The work function and mean nearest-neighbour distance given here for 14 films with (110) faces were obtained by calculation, with PBEsol as the method and GPAW 26.7.0 as the code.

```
crystal,crystal structure,film,work function (eV),mean nearest-neighbour distance (Å)
Li2ScAg2(110),C2/m,3.5 Å,2.82,2.6286
Zr2Ta3C5(110),–,"8 Å, Zr at the surface",3.24,2.0549
TiC(110),rock salt,6.1 Å,3.66,2.0233
YAl(110),CsCl type,7.6 Å,3.72,3.0867
LiBi(110),P4/mmm,16.5 Å,3.85,3.0743
TiGa(110),P4/mmm,3.9 Å,4.08,2.7670
ScTaGa2As2(110),F222,4.4 Å,4.19,2.5540
HfCo2Si(110),P4/mmm,3.9 Å,4.31,2.4469
TiAlCoCu(110),P4mm,4.0 Å,4.35,2.4024
Nb(110),bcc,4.6 Å,4.53,2.6634
TiNbRu2(110),Heusler,8.7 Å,4.53,2.5955
NbAlRu2(110),Heusler,6.5 Å,4.60,2.5862
Pd(110),fcc,8.2 Å,4.90,2.6749
FeNi2Pt(110),Pmmm,4.2 Å,5.22,2.4459
```

The work function gives little indication of the mean nearest-neighbour distance here, since the two do not follow each other in any clear way. Looking at the mean nearest-neighbour distance column, YAl(110) stands at the top with 3.0867 Å, whereas TiC(110), at 2.0233 Å, has the smallest mean nearest-neighbour distance of the table.